## Computed band gaps for crystals of space group P6_3mc

The following table summarizes the band gaps of 12 crystals of space group P6_3mc, as calculated with VASP 6.6.1 at the r2SCAN+rVV10 level. The atomic positions and cell parameters had been optimized with r2SCAN+D3(BJ) before these calculations were performed. The mean atomic mass is included for reference and is derived from the chemical formula rather than from the calculations.

```
crystal   mean atomic mass (u)  band gap (eV)
NbSbC2                      60            0.0
NaGaTeSe                    75            0.0
TaSbC2                      82            0.0
GaTlTeSe                   120            0.0
TiSe2                       69            0.0
GaInTe2                    110            0.5
MoTeS                       85            0.6
WAsBr                      113            0.8
BiTeF                      119            1.3
BiTeBr                     139            1.4
BiTeCl                     124            1.5
PbI2                       154            2.6
```

The series BiTeF 1.3 eV, BiTeCl 1.5 eV, BiTeBr 1.4 eV differs by a single element taken from successive rows of one group, and the band gap does not change in a single direction. In most cases, the band gap is larger where the mean atomic mass is higher.

Contrary to this tendency, GaTlTeSe has a higher mean atomic mass than MoTeS (120 u against 85 u), while its band gap is smaller (0.0 eV against 0.6 eV). A mean band gap of 0.0 eV is obtained for the 3 crystals that contain selenium, and one of 1.0 eV for the remaining crystals.